The table below lists the band gap and effective electron mass of 16 crystals of four elements, calculated with PBE+D4 in CP2K. The geometries are taken from an earlier relaxation carried out with PBEsol. The column of mean atomic masses is derived from the formulas and is independent of the calculations.

```
crystal             mean atomic mass (u)  band gap (eV)  electron mass (mₑ)
Mg2AlTlCl8 (Cmmm)                     47          3.178                 0.6
GaIn3C6N12 (R3)                       30          2.082                 0.9
Cs2LiSbI6 (Fm-3m)                    116          1.666                 0.3
AlGaCu2O4 (P-31m)                     36          1.417                 0.6
Al4BSbAs4 (Imm2)                      54          1.049                 0.3
AlGa2In3P6 (P31m)                     58          1.008                 0.1
Mg3Zn4CdO8 (Pm)                       36          0.882                 0.2
Mg2AlTlBr8 (Cmmm)                     77          0.861                 0.5
Zn4TeSe2S (Pm)                        72          0.813                 0.1
AlGaIn6P8 (Pm)                        65          0.796                 0.1
Na2Cu3AgCl6 (P31m)                    46          0.757                 0.3
NaCu3Ag2Cl6 (P31m)                    54          0.545                 0.3
MgZnCd2O4 (Pm)                        47          0.537                 0.1
Cd6TeSe2S3 (Cm)                       88          0.513                 0.1
MgCd4Te2Se3 (R3m)                     97          0.394                 0.1
AlGaIn6N8 (P3m1)                      56          0.388                 0.1
```

The band gap ranges from 0.388 eV for AlGaIn6N8 to 3.178 eV for Mg2AlTlCl8. There is a broad tendency for the band gap to follow the effective electron mass, so that a larger effective electron mass mostly comes with a larger band gap. Compare NaCu3Ag2Cl6 with AlGa2In3P6. The former has the larger effective electron mass, 0.3 mₑ against 0.1 mₑ, but its band gap is smaller, 0.545 eV against 1.008 eV.

Band gaps calculated with PBE+D4 are usually smaller than measured ones.